Crystals of space group P2: refractive index, formation energy and static permittivity

Below are PBEsol results for 11 crystals of space group P2. The calculations were run in the unnamed code and give the refractive index, formation energy and static permittivity of each crystal.

```
crystal,long-wavelength refractive index,formation energy (eV/atom),static relative permittivity
Sc2TaNbO8,2.30,-3.209,25
Hf3SnO8,2.18,-3.066,20
HfSiO4,1.72,-3.033,6
LuTa2InO8,2.20,-2.845,19
Zr2Si3GeO12,1.72,-2.790,6
TaNbGa2O8,2.30,-2.448,24
TaNbIn2O8,2.27,-2.360,19
SiGeO4,1.68,-2.245,6
TaNbBi2O8,2.58,-2.226,46
HfSn3O8,2.17,-2.166,15
SnSiO4,1.80,-2.100,7
```

Knowing the static permittivity of a crystal in this table does not help predict its formation energy. The formation energy of SnSiO4 is the highest in this set, at -2.100 eV/atom. At the other end, Sc2TaNbO8 has a formation energy of -3.209 eV/atom.

The calculations do not establish that each crystal can be made. Some of the crystals exist only on paper.